Results for crystals that contain boron: band gaps

Runs in VASP with LAK gave the band gaps of the 6 crystals that contain boron listed in the table. Before these runs, the structures had been relaxed using r2SCAN. Mean atomic mass was not a result of the runs. It was worked out from each formula.

```
crystal       structure  mean atomic mass (u)  band gap (eV)
YB4              P4/mbm                  26.4           0.00
AlGa2BP4             Cm                  37.6           1.50
AlGa2BAs4            Cm                  59.6           1.05
MnCo2Ni4PtB8         Cm                  43.1           0.00
AlGa2BSb4            Cm                  83.0           0.32
Re3B               Cmcm                 142.4           0.00
```

No clear relation between the mean atomic mass and the band gap was seen in this table.